Calculations with PBEsol in Quantum ESPRESSO supplied the band gap and Grüneisen parameter shown here for 13 crystals that contain magnesium.

\begin{tabular}{lrr}
\hline
crystal & band gap (eV) & Grüneisen parameter at 300 K \\
\hline
Mg3HgTe4 (P-43m) & 1.128 & 0.33 \\
Mg8Si3Ge (Pm-3m) & 0.000 & 1.34 \\
MgPd (CsCl type) & 0.000 & 1.87 \\
Mg2TeSe (P-4m2) & 1.884 & 0.43 \\
Mg4SiGe (P4/mmm) & 0.000 & 1.35 \\
MgAg (CsCl type) & 0.000 & 2.00 \\
Mg2TeSe (I-42d) & 2.254 & 0.37 \\
MgS (P4\_2/mnm) & 3.283 & 0.34 \\
MgNi2Sn (Heusler) & 0.000 & 2.16 \\
Mg2Cd (Cmcm) & 0.000 & 1.82 \\
MgHg3Te4 (P-43m) & 0.000 & 0.41 \\
LiMg (CsCl type) & 0.000 & 1.27 \\
MgCdC2O6 (R-3) & 3.687 & 1.24 \\
\hline
\end{tabular}

Among all entries, MgNi2Sn shows the largest Grüneisen parameter (2.16) and Mg3HgTe4 the smallest (0.33). In general, a larger Grüneisen parameter goes with a smaller band gap in this table. For MgCdC2O6 (Grüneisen parameter 1.24, band gap 3.687 eV) and Mg3HgTe4 (Grüneisen parameter 0.33, band gap 1.128 eV), the tendency fails: the larger Grüneisen parameter belongs to MgCdC2O6, yet its band gap is larger. The 4 crystals that contain tellurium have a mean Grüneisen parameter of 0.39, the others one of 1.49.